For 8 single layers that contain nitrogen, ionisation energy and minimum direct gap were calculated with LDA using CP2K 2026.2. The results are listed below.

| crystal | ionisation energy (eV) | minimum direct gap (eV) |
|---|---|---|
| Ga3As2N | 4.80 | 0.188 |
| B2SbN | 4.66 | 0.239 |
| FeTe2C2N2 | 4.40 | 0.895 |
| Ga3P2N | 5.07 | 1.148 |
| BiSbN2F2 | 6.81 | 1.952 |
| ZrNCl | 6.95 | 2.094 |
| B4PN3 | 5.51 | 3.374 |
| AlBN2 | 5.63 | 4.087 |

The largest minimum direct gap in the table belongs to AlBN2 at 4.087 eV, the smallest to Ga3As2N at 0.188 eV. Ionisation energy and minimum direct gap tend to rise together: where ionisation energy is higher, minimum direct gap is usually larger. Compare Ga3As2N and FeTe2C2N2: Ga3As2N has the higher ionisation energy (4.80 eV, 4.40 eV), yet its minimum direct gap of 0.188 eV is smaller than that of FeTe2C2N2, 0.895 eV.